**Band gap and volume per atom for a set of crystals of two elements**

For 8 crystals of two elements, the table gives band gap and volume per atom as calculated with vdW-DF-cx in SIESTA 5.4.2.

| crystal | band gap (eV) | volume per atom (Å³) |
|---|---|---|
| CaF2 (fluorite) | 7.4 | 13.58 |
| LiCl (rock salt) | 6.6 | 16.87 |
| KF (rock salt) | 6.4 | 19.07 |
| CdS (wurtzite) | 1.3 | 25.12 |
| KCl (rock salt) | 5.3 | 31.15 |
| CsH (rock salt) | 2.6 | 32.40 |
| K2Se (antifluorite) | 2.2 | 37.69 |
| KI (rock salt) | 4.1 | 44.09 |

CaF2 has the largest band gap, 7.4 eV, and CdS the smallest, 1.3 eV. A larger band gap tends to go with a smaller volume per atom. Against this tendency, KI has a larger band gap than CdS (4.1 eV against 1.3 eV) and yet a larger volume per atom (44.09 Å³ against 25.12 Å³).